Change in volume per atom, distance to the site's neighbours and substitution energy of point defects in crystals that contain hafnium

This table covers 8 point defects in crystals that contain hafnium. For each, the change in volume per atom, distance to the site's neighbours and substitution energy were computed with PET-OMAD-S. UPET was used.

| crystal | crystal structure | defect | change in volume (%) | mean distance to neighbours (Å) | substitution energy (eV) |
|---|---|---|---|---|---|
| Hf2GaSb3 | P-4m2 | Ge-doped, cell of 24 atoms | 0.127 | 2.8525 | -0.05 |
| HfTiGa2As2 | C2 | Nb-doped, cell of 36 atoms | 0.057 | 2.8357 | 0.18 |
| Hf4CoIr3Sb4 | P-43m | Sn-doped, cell of 24 atoms | 0.100 | 2.9341 | 0.26 |
| Hf2SiAs3 | P-4m2 | Ge-doped, cell of 24 atoms | -0.132 | 2.6747 | 0.32 |
| Hf3Rh3Si2Ge | P-6 | As-doped, cell of 27 atoms | 0.704 | 2.6197 | 0.68 |
| HfTaNbC3 | I4mm | Mo-doped, cell of 30 atoms | -0.467 | 2.2489 | 1.57 |
| Hf2GeSnO8 | Immm | Ta-doped, cell of 36 atoms | -0.576 | 1.9955 | 1.74 |
| ZrHf2TiO8 | I-42m | Sc-doped, cell of 48 atoms | -0.164 | 2.2136 | 1.84 |

On the whole, the distance to the site's neighbours is smaller in crystals whose substitution energy is higher. The trend is not without exceptions. One exception is Sn-doped Hf4CoIr3Sb4 compared with Ge-doped Hf2GaSb3: Sn-doped Hf4CoIr3Sb4 has the higher substitution energy of the two (0.26 eV against -0.05 eV), yet its distance to the site's neighbours is larger (2.9341 Å against 2.8525 Å). Of all entries, the substitution energy of Sc-doped ZrHf2TiO8 is highest (1.84 eV). That of Ge-doped Hf2GaSb3 is lowest (-0.05 eV).

All defects are taken as neutral, and their energies refer to atoms exchanged with the pure elements.